Results for crystals of space group C2/m that contain oxygen: minimum direct gap and effective electron mass

Here are 15 crystals of space group C2/m that contain oxygen with their minimum direct gap and effective electron mass, calculated with PBEsol using VASP. Before these calculations, I relaxed the structures with PBE. Whether all of these crystals can be made is not something these calculations tell us. Some are known only on paper.

| crystal | minimum direct gap (eV) | electron mass (mₑ) |
|---|---|---|
| HgSiO3 | 0.451 | 0.190 |
| Lu4ZrSe4O4 | 0.658 | 0.265 |
| Lu4HfSe4O4 | 0.912 | 0.301 |
| NaBiO2 | 1.582 | 0.509 |
| HfSn3O8 | 1.638 | 0.256 |
| Ga2O3 | 1.956 | 0.216 |
| In2Si2O7 | 2.618 | 0.343 |
| LuGaO3 | 3.232 | 0.336 |
| Sr2ZrSnO6 | 3.751 | 0.490 |
| ScGaO3 | 3.837 | 0.561 |
| YAlO3 | 3.918 | 0.946 |
| Sc2Si2O7 | 4.451 | 1.971 |
| Lu2Si2O7 | 4.582 | 0.449 |
| MgSiO3 | 4.636 | 0.414 |
| Y2Si2O7 | 4.709 | 0.512 |

There is a tendency for a larger minimum direct gap to come with a larger effective electron mass. LuGaO3 and NaBiO2 go the other way. The minimum direct gap is 3.232 eV for LuGaO3 and 1.582 eV for NaBiO2, so larger for LuGaO3, but the effective electron mass of LuGaO3 is smaller, 0.336 mₑ against 0.509 mₑ. In terms of effective electron mass, the range runs from 0.190 mₑ for HgSiO3 up to 1.971 mₑ for Sc2Si2O7.